### Net spin moment per atom and degree of spin polarisation near the Fermi level across crystals that contain phosphorus

We calculated the net spin moment per atom and degree of spin polarisation near the Fermi level of 6 crystals that contain phosphorus with LDA, using FLEUR, and collect the values below. All crystals entered the calculations in structures previously relaxed with PBE. The mean atomic mass listed here is derived from the formula rather than calculated.

```
crystal	structure	mean atomic mass (u)	net moment per atom (μB)	degree of spin polarisation (%)
MnMoP2	P-3m1	53	0.3	1.6
TaMnP2	P-3m1	74	0.4	7.3
FeNiP	P-62m	49	0.4	66.3
Eu3BiP	P-6m2	139	4.2	95.5
VMnP2	P-3m1	42	0.3	6.6
MnNiP	P-62m	48	0.7	61.6
```

Crystals with a larger net spin moment per atom mostly have a higher degree of spin polarisation near the Fermi level as well. MnNiP and FeNiP go against this tendency. MnNiP has the larger net spin moment per atom (0.7 μB against 0.4 μB), yet its degree of spin polarisation near the Fermi level, 61.6 %, is lower than that of FeNiP, 66.3 %.